**Crystals that contain aluminium, volume per atom and density**

Calculated with PBE in CP2K, the volume per atom and density of 7 crystals that contain aluminium are listed here. The mean atomic masses are fixed by the formulas and were not calculated.

| crystal | mean atomic mass (u) | volume per atom (Å³) | density (g/cm³) |
|---|---|---|---|
| AlGaIn2As3P (R3m) | 72.8 | 25.99 | 4.6 |
| AlAs (NiAs type) | 51.0 | 18.69 | 4.5 |
| Al3Ga2As3N2 (Cm) | 47.3 | 17.68 | 4.4 |
| Ti3Al (Cu3Au type) | 42.6 | 16.63 | 4.3 |
| Al7Ga (P4/mmm) | 32.3 | 16.62 | 3.2 |
| AlGaPN (Pc) | 35.4 | 15.80 | 3.7 |
| ScMn4Al8 (I4/mmm) | 37.0 | 14.17 | 4.3 |

A higher mean atomic mass tends to go with a larger volume per atom, though not without exceptions. An exception is ScMn4Al8. Its mean atomic mass, 37.0 u, is higher than that of Al7Ga, 32.3 u, but its volume per atom, 14.17 Å³, is smaller than the 16.62 Å³ of Al7Ga. Split by whether they contain arsenic, the crystals give mean volumes per atom of 20.79 Å³ for the 3 that do and 15.80 Å³ for the others.